**Table of effective electron mass and band gap for crystals of space group Fm-3m**

Each row of the table is one of 10 crystals of space group Fm-3m. The columns hold effective electron mass and band gap. These were obtained from calculations with mBJ in VASP 6.6.1. PBEsol was used for an earlier relaxation of the crystal structures.

```
crystal    electron mass (mₑ)  band gap (eV)
LuTaGe2O6               0.356           2.36
YTaGe2O6                0.367           2.20
ZrGe2SnO6               0.373           2.55
Ba2MgSO6                0.465           3.22
Sr2MgSO6                0.504           3.95
CsKMg2F6                0.551          10.14
Ca2MgSO6                0.551           4.58
K2MgZnF6                0.639           8.50
NaLi7F8                 0.843          11.86
Cs2PdF6                 7.369           3.89
```

The effective electron mass and the band gap mostly rise together. Where the effective electron mass is larger, the band gap is usually larger too. Cs2PdF6 and CsKMg2F6 are an example of an exception. Although the effective electron mass of Cs2PdF6 is larger, at 7.369 mₑ against 0.551 mₑ, its band gap is smaller, at 3.89 eV against 10.14 eV.